A comparison of elastic constant C12, maximum zone-centre phonon frequency without LO shift and elastic constant C13 for crystals that contain cadmium

This table gives calculated values of the elastic constant C12, maximum zone-centre phonon frequency without LO shift and elastic constant C13 for 12 crystals that contain cadmium, with every calculation done in UPET 0.3.1 at the PET-MAD-S 1.6+D3(BJ) level.

\begin{tabular}{lrrr}
\hline
crystal & C12 (GPa) & max. phonon at Γ, no LO shift (cm⁻¹) & C13 (GPa) \\
\hline
BeCdSeS (R3m) & 40.1 & 606.9 & 42.8 \\
CdCu2SiSe4 (I-42m) & 60.7 & 404.1 & 56.5 \\
MgCdHgS3 (P3m1) & 53.5 & 388.0 & 43.5 \\
CdPtCl6 (R-3m) & 4.8 & 341.8 & 8.5 \\
Zn2Cd3Te3S2 (R3m) & 36.0 & 314.4 & 34.0 \\
Cd6SeS5 (P3m1) & 54.4 & 303.4 & 45.5 \\
CdHgPCl (R3m) & 49.7 & 291.2 & 13.2 \\
ZnCd2Cl6 (P-3m1) & 28.6 & 259.3 & 10.8 \\
ZnCdAsI (P3m1) & 30.0 & 256.3 & 11.2 \\
Cd2BrCl3 (P3m1) & 21.9 & 234.1 & 11.1 \\
ZnCd4Te4Se (I-4m2) & 24.3 & 188.5 & 37.5 \\
CdHgI4 (P-4m2) & 5.4 & 162.7 & 10.9 \\
\hline
\end{tabular}

There is a tendency in the table for a higher elastic constant C12 to go together with a higher elastic constant C13, even if not every crystal fits it. One exception can be seen when comparing CdHgPCl with ZnCd4Te4Se. Although CdHgPCl has the higher elastic constant C12 (49.7 GPa against 24.3 GPa), its elastic constant C13 of 13.2 GPa is lower than that of ZnCd4Te4Se, which is 37.5 GPa. Of all the crystals in the table, CdCu2SiSe4 has the highest elastic constant C12 at 60.7 GPa, while CdPtCl6 has the lowest elastic constant C12 at 4.8 GPa.